### Calculated distance to the site's neighbours, density of states near the Fermi level and maximum atomic spin moment for point defects in crystals that contain iron

This table covers 8 point defects in crystals that contain iron. It gives their distance to the site's neighbours, density of states near the Fermi level and maximum atomic spin moment, calculated with PBEsol. The program was the unnamed code.

| crystal | crystal structure | defect | mean distance to neighbours (Å) | DOS within 0.4 eV of the Fermi level (states/eV per atom) | max. spin moment of an atom (μB) |
|---|---|---|---|---|---|
| ZrFe4P2 | P4_2/mnm | O-doped, cell of 28 atoms | 2.26 | 1.02 | 1.0 |
| Fe2NiB3 | Cmcm | 12.5% Mn | 2.11 | 0.60 | 1.3 |
| Fe2B | I4/mcm | 25% C | 2.10 | 0.87 | 1.8 |
| Fe | bcc | Ni-doped, cell of 32 atoms | 2.43 | 0.97 | 2.2 |
| Mn2Fe2Co | I4mm | Cu-doped, cell of 25 atoms | 2.47 | 1.14 | 2.4 |
| NaFe4Sb12 | Im-3 | Mn-doped, cell of 34 atoms | 2.60 | 0.69 | 2.5 |
| FeCo | CsCl type | 12.5% Sc | 2.52 | 0.83 | 2.6 |
| FeNi3 | Cu3Au type | W-doped, cell of 32 atoms | 2.51 | 0.93 | 2.9 |

No consistent relation between the density of states near the Fermi level and the maximum atomic spin moment appears in this set. Cu-doped Mn2Fe2Co has the highest density of states near the Fermi level in the table, 1.14 states/eV per atom. Fe2NiB3 with 12.5% Mn has the lowest density of states near the Fermi level, 0.60 states/eV per atom.